The density and band gap of crystals of four elements

This table gives the density and band gap of 13 crystals of four elements. The figures were calculated, using PBE+D4 within CP2K. The column of mean atomic masses needs no calculation, since it comes straight from the formula.

```
crystal      structure  mean atomic mass (u)  density (g/cm³)  band gap (eV)
Ba2H3NO6         P-62m                    32            3.921            2.7
Sr2SeSO2            Cc                    53            4.057            1.1
Ba4P2ClF          C2/m                    83            4.197            1.4
AlGa4As3P2         R3m                    59            4.521            0.8
GaB2SbN2            Cm                    40            4.659            0.3
AlGa2Sb2P        I-4m2                    73            4.714            0.5
AlGa7As7P           Cm                    67            4.916            0.6
Al2GaInSb4          Pm                    91            4.939            0.2
Al3Ga4As3N4         Cm                    46            4.992            0.0
AlGa2In3As6       P31m                    80            5.160            0.0
BaCa2BiN        P4/mmm                    88            5.274            0.0
Cu2BiSbS4       P2_1/m                    73            5.753            0.3
Cu2BiSbO4       P2_1/m                    65            7.462            0.4
```

Averaged over the 3 crystals that contain oxygen, the band gap is 1.4 eV. For the remaining crystals it is 0.4 eV. There is a tendency, rather than a strict rule, for a larger band gap to accompany a lower density.

The trend does not hold for Cu2BiSbO4 and Al3Ga4As3N4. Although the band gap of Cu2BiSbO4 is larger (0.4 eV against 0.0 eV), its density of 7.462 g/cm³ is higher than the 4.992 g/cm³ of Al3Ga4As3N4. Compare also AlGa7As7P with GaB2SbN2. Of the two, AlGa7As7P has the larger band gap, 0.6 eV as opposed to 0.3 eV, and yet the higher density, 4.916 g/cm³ as opposed to 4.659 g/cm³. As a rule, PBE+D4 gives band gaps that are smaller than the measured ones.